Using UPET with PET-OMAD-S, we computed the shear modulus, formation energy and minimum optical phonon frequency of 11 crystals that contain arsenic. The table gives the values. We did not compute the mean atomic mass. It was obtained from the chemical formula.

```
crystal        structure  shear modulus (GPa)  formation energy (eV/atom)  min. optical phonon at Γ (cm⁻¹)  mean atomic mass (u)
CaPb2BiAs           P3m1                  4.6                       -0.27                               43                147.68
TaWAs4              Cmmm                 77.5                       -0.03                               48                110.75
InPd2As           Pmn2_1                 35.8                       -0.46                               74                100.65
ZnPbAsP       I2_12_12_1                 21.6                        0.05                               41                 94.62
In7BAs8             Pmm2                 25.1                       -0.07                               34                 88.37
Al4In3Sb4As3         R3m                 25.0                       -0.16                               23                 83.16
Ga3In2As3N2         Imm2                 39.7                       -0.09                               44                 69.16
Al3Ga2Sb2As3          Cm                 31.7                       -0.24                               52                 68.87
Al3Sb2As            Imm2                 30.9                       -0.21                               64                 66.56
YCuAsP            P4/nmm                 58.7                       -0.96                               66                 64.59
Al4SbAs3              Cm                 34.0                       -0.33                               59                 56.81
```

InPd2As came out with the highest minimum optical phonon frequency, 74 cm⁻¹, while Al4In3Sb4As3 had the lowest minimum optical phonon frequency, 23 cm⁻¹. The formation energy and the minimum optical phonon frequency mostly moved in opposite directions: where the formation energy was higher, the minimum optical phonon frequency was usually lower. An exception to this was found in TaWAs4 compared with Al4In3Sb4As3: -0.03 eV/atom against -0.16 eV/atom for the formation energy, which is higher for TaWAs4, but 48 cm⁻¹ against 23 cm⁻¹ for the minimum optical phonon frequency, which is higher for TaWAs4. Another case that did not fit was Al3Sb2As compared with CaPb2BiAs. With -0.21 eV/atom, Al3Sb2As had the higher formation energy of the two (CaPb2BiAs: -0.27 eV/atom). Its minimum optical phonon frequency, however, was higher, with 64 cm⁻¹ for Al3Sb2As and 43 cm⁻¹ for CaPb2BiAs.